Computed maximum gap near the Fermi level and change in volume per atom of point defects in crystals that contain sulfur

Here 15 point defects in crystals that contain sulfur are listed with maximum gap near the Fermi level and change in volume per atom. These values were calculated in VASP with PBEsol.

| crystal | crystal structure | defect | max. gap near the Fermi level (eV) | change in volume (%) |
|---|---|---|---|---|
| Cd2SeS | P3m1 | 25% Cl | 0.520 | 3.7 |
| SiS2 | P2_1/c | Bi-doped, cell of 36 atoms | 1.488 | 3.4 |
| MgZn2CdS4 | R3m | Al-doped, cell of 32 atoms | 1.579 | 1.3 |
| Al2CS | R3m | As-doped, cell of 28 atoms | 0.998 | 1.3 |
| Sn4Se5S3 | Cm | Br-doped, cell of 24 atoms | 0.205 | 1.0 |
| Pb3SeS2 | I4/mmm | Cl-doped, cell of 30 atoms | 0.223 | 1.0 |
| CdS2 | Pa-3 | 6.25% Cl | 1.102 | 0.8 |
| ZnS | P6_3mc | 6.25% Au | 1.564 | 0.7 |
| MgCdSeS | P3m1 | Al-doped, cell of 36 atoms | 1.579 | 0.4 |
| TaCu3S4 | P-43m | 8.33% Zn | 1.768 | 0.3 |
| Cd6Se5S | P3m1 | As-doped, cell of 36 atoms | 0.364 | -0.2 |
| Y2Se2S | P-6m2 | As-doped, −1% biaxial strain in the (0001) plane, cell of 35 atoms | 0.526 | -0.2 |
| Zn4SeS3 | P-43m | Fe-doped, cell of 32 atoms | 0.689 | -0.3 |
| CdS | wurtzite | Ga-doped, cell of 36 atoms | 0.994 | -0.3 |
| SrAgSF | P4/nmm | Lu-doped, cell of 32 atoms | 1.159 | -1.5 |

The change in volume per atom does not follow the maximum gap near the Fermi level in any clear way here. Compare Cd2SeS with 25% Cl and As-doped Y2Se2S. Their maximum gap near the Fermi level is almost equal: 0.520 eV and 0.526 eV. Their change in volume per atom is not: 3.7 % and -0.2 %. At 3.7 %, Cd2SeS with 25% Cl has the largest change in volume per atom in the table. At the other end stands Lu-doped SrAgSF, with -1.5 %.